**Films that contain oxygen and their electron affinity, band gap and ionisation energy**

This page gathers electron affinity, band gap and ionisation energy for 7 films that contain oxygen. None of these numbers are measured. They come from vdW-DF calculations run in SIESTA. Structure relaxation was done beforehand, using PBEsol.

```
crystal,crystal structure,film,electron affinity (eV),band gap (eV),ionisation energy (eV)
Ta2O5(010),Pmmn,13.0 Å,4.50,0.93,5.43
AlInO3(11-20),R3c,5.2 Å,4.80,1.71,6.51
ZnGeO3(11-20),R-3,7.5 Å,5.06,2.14,7.19
MgZn3O4(11-20),P3m1,6.5 Å,3.64,2.14,5.78
YVPb2O6(010),Amm2,6.2 Å,2.64,2.35,4.99
Sr2ZrTiO6(100),I4/m,11.2 Å,2.91,3.05,5.96
MgSiO3(100),C2/m,6.2 Å,2.77,5.08,7.86
```

Among these crystals, ZnGeO3(11-20) has the largest electron affinity (5.06 eV) and YVPb2O6(010) the smallest (2.64 eV). If you compare pairs of crystals, the one with the larger band gap mostly has the smaller electron affinity. An example that breaks the pattern: ZnGeO3(11-20) (band gap 2.14 eV, electron affinity 5.06 eV) and Ta2O5(010) (band gap 0.93 eV, electron affinity 4.50 eV). Although the band gap of ZnGeO3(11-20) is larger, its electron affinity is larger.